# Table of volume per atom, density and formation energy for crystals that contain platinum

For 14 crystals that contain platinum I calculated the volume per atom, density and formation energy with PBE, running the calculations in the unnamed code. The results are in the table that follows.

| crystal | volume per atom (Å³) | density (g/cm³) | formation energy (eV/atom) |
|---|---|---|---|
| Pt4Bi7Sb (R3) | 26.17 | 12.503 | -0.2571 |
| K2PtC2 (P-3m1) | 24.55 | 4.022 | -0.1575 |
| PtAs2 (P-3m1) | 18.99 | 10.053 | -0.1879 |
| ZnPt3S6 (Cmmm) | 18.73 | 7.475 | -0.3275 |
| Zr4Pd3PtSiGe3 (Pm) | 17.19 | 9.059 | -0.9653 |
| GaPt (P2_13) | 15.36 | 14.313 | -0.6268 |
| PdPtSi2 (P2_1/m) | 15.23 | 9.750 | -0.6155 |
| PdPtSi2 (Pmc2_1) | 15.22 | 9.753 | -0.6039 |
| PdPtIr2Si4 (Pm) | 14.88 | 11.134 | -0.6913 |
| CoNiPdPtSi8 (R3m) | 14.68 | 6.067 | -0.3538 |
| Co2PdPtSi3Ge (Pm) | 13.81 | 8.661 | -0.5207 |
| Mn3Fe2CoPt2 (C2/m) | 13.56 | 11.106 | 0.0499 |
| Cu5Pt2 (R-3m) | 13.29 | 12.639 | -0.0731 |
| Ni4Pt (R-3m) | 12.17 | 11.731 | 0.0324 |

As far as this table goes, the volume per atom does not follow the formation energy in any recognisable way. The largest volume per atom in the table belongs to Pt4Bi7Sb, at 26.17 Å³, and the smallest to Ni4Pt, at 12.17 Å³.